VASP calculations with PBE gave the volume per atom, maximum zone-centre phonon frequency without LO shift, density and minimum optical phonon frequency of the 12 crystals of three elements tabulated below.

```
crystal,structure,volume per atom (Å³),"max. phonon at Γ, no LO shift (cm⁻¹)",density (g/cm³),min. optical phonon at Γ (cm⁻¹)
MgRh2O4,spinel,11.4,590.9,6.1,172.3
Mg2ZnO3,Immm,9.8,476.2,4.6,145.4
AlFe2Co3,P4/mmm,11.6,345.1,7.5,145.0
HfTiSi4,P2/c,15.2,396.6,6.2,125.3
ScIn3N4,P-43m,15.7,592.5,5.9,113.0
Sc3In2N5,C2/m,12.2,560.3,5.9,109.2
GaIn2N3,Imm2,14.5,588.6,6.5,105.1
CdAg2Au,P3m1,18.7,153.4,11.7,42.7
MnHgS2,P3m1,24.4,282.1,5.4,36.2
In6Sb5P,P-3m1,27.7,146.9,6.6,29.6
LiAgF2,I-42d,13.8,471.4,4.6,26.0
ScInSe3,P6_3/mmc,27.5,294.1,4.8,22.6
```

The volume per atom is largest for In6Sb5P and smallest for Mg2ZnO3, at 27.7 Å³ and 9.8 Å³. A larger volume per atom tends to go with a lower minimum optical phonon frequency. The tendency fails for ScIn3N4 compared with LiAgF2: volume per atom 15.7 Å³ against 13.8 Å³, yet minimum optical phonon frequency 113.0 cm⁻¹ against 26.0 cm⁻¹, so its minimum optical phonon frequency is higher despite its larger volume per atom.